Calculations with PBE, run in SIESTA, supply the maximum atomic spin moment, work function and density of states near the Fermi level of the 8 films that contain nickel in the table. The structures we use had previously been relaxed with a different method, PBEsol.

```
crystal        crystal structure   film  max. spin moment of an atom (μB)  work function (eV)  DOS within 0.2 eV of the Fermi level (states/eV per atom)
CoNiPd(110)                 I4mm  3.7 Å                              2.00                4.59                                                       1.34
FeCo2Ni2(100)               C2/m  3.5 Å                              2.81                4.18                                                       1.34
Ni2Cu3(110)               I4/mmm  3.5 Å                              0.50                4.73                                                       1.18
FeNi3(100)                  Pmmn  6.0 Å                              2.99                4.74                                                       1.15
Fe5Ni(010)                  Cmmm  3.9 Å                              2.81                4.64                                                       1.10
VNiP(110)           half-Heusler  7.6 Å                              2.10                4.10                                                       1.04
Fe2NiSi(110)               F-43m  3.9 Å                              2.92                4.59                                                       0.79
TlFeNiS2(100)              I-4m2  5.5 Å                              0.52                4.18                                                       0.51
```

The maximum atomic spin moment ranges from 0.50 μB for Ni2Cu3(110) to 2.99 μB for FeNi3(100). The work function varies from crystal to crystal without any evident link to the maximum atomic spin moment. Of the crystals in the table, 5 contain iron. Their mean maximum atomic spin moment is 2.41 μB, against 1.53 μB for the remainder.